**Calculated density and volume per atom of crystals with the cubic perovskite structure that contain chlorine**

Listed here are density and volume per atom for 10 crystals with the cubic perovskite structure that contain chlorine. The values were obtained from calculations with PBE in the unnamed code. The mean atomic mass is not a calculated result. It follows directly from the chemical formula.

\begin{tabular}{lrrr}
\hline
crystal & mean atomic mass (u) & density (g/cm³) & volume per atom (Å³) \\
\hline
TlPbCl3 & 103.6 & 4.67 & 36.8 \\
CsPbCl3 & 89.3 & 3.93 & 37.7 \\
RhPbCl3 & 83.3 & 4.00 & 34.5 \\
CaBiCl3 & 71.1 & 3.27 & 36.1 \\
MgAuCl3 & 65.5 & 4.16 & 26.1 \\
NaPtCl3 & 64.9 & 4.47 & 24.1 \\
GaTeCl3 & 60.7 & 2.98 & 33.8 \\
NaSnCl3 & 49.6 & 2.40 & 34.4 \\
NaZnCl3 & 38.9 & 2.73 & 23.7 \\
NaFeCl3 & 37.0 & 2.63 & 23.4 \\
\hline
\end{tabular}

Crystals with a larger volume per atom mostly have a higher mean atomic mass as well. Not all crystals follow this pattern. For NaSnCl3, the volume per atom is 34.4 Å³ and thus larger than the 26.1 Å³ of MgAuCl3, while the mean atomic mass of NaSnCl3 (49.6 u) is lower than that of MgAuCl3 (65.5 u).